This table holds calculated defect formation energy, maximum shift of a host atom and outward shift of the neighbours for 7 silicon vacancies in crystals that contain carbon. The method was PET-OMAD-S, run in UPET.

```
crystal  crystal structure                                       defect  defect formation energy (eV)  max. shift of a host atom (Å)  mean outward shift of neighbours (Å)
Si7Ge6C                R3m   Si vacancy (site 3 of 7), cell of 41 atoms                         0.839                          0.753                                   0.4
HgSiSeC                  –          Si vacancy, sheet, cell of 35 atoms                         0.508                          0.628                                   0.6
Si2GeC                P3m1  Si vacancy (next to 4 Ge), cell of 31 atoms                        -1.417                          0.531                                  -0.4
Si3C                 P-4m2   Si vacancy (next to 2 C), cell of 31 atoms                         0.954                          0.489                                   0.3
SiC                    R3m   Si vacancy (site 1 of 5), cell of 39 atoms                         6.968                          0.255                                   0.2
WSiC2                 P3m1                 Si vacancy, cell of 35 atoms                         3.991                          0.228                                   0.2
TaSi3C4                 Cm   Si vacancy (site 1 of 3), cell of 23 atoms                         2.364                          0.193                                   0.1
```

Here defect formation energy and maximum shift of a host atom mostly move in opposite directions. A higher defect formation energy usually comes with a smaller maximum shift of a host atom. Compare the Si vacancy in Si7Ge6C and the Si vacancy in Si2GeC. The Si vacancy in Si7Ge6C has the higher defect formation energy, 0.839 eV against -1.417 eV. But its maximum shift of a host atom, 0.753 Å, is larger than the 0.531 Å of the Si vacancy in Si2GeC. Likewise, compare the Si vacancy in SiC with the Si vacancy in TaSi3C4. With 6.968 eV, the Si vacancy in SiC has the higher defect formation energy, while the Si vacancy in TaSi3C4 has 2.364 eV. Still, the maximum shift of a host atom of the Si vacancy in SiC is larger: 0.255 Å, whereas the Si vacancy in TaSi3C4 has 0.193 Å. The maximum shift of a host atom ranges from 0.193 Å for the Si vacancy in TaSi3C4 to 0.753 Å for the Si vacancy in Si7Ge6C. The defect energies are for neutral defects. Atoms added or removed come from, or go to, the pure elements.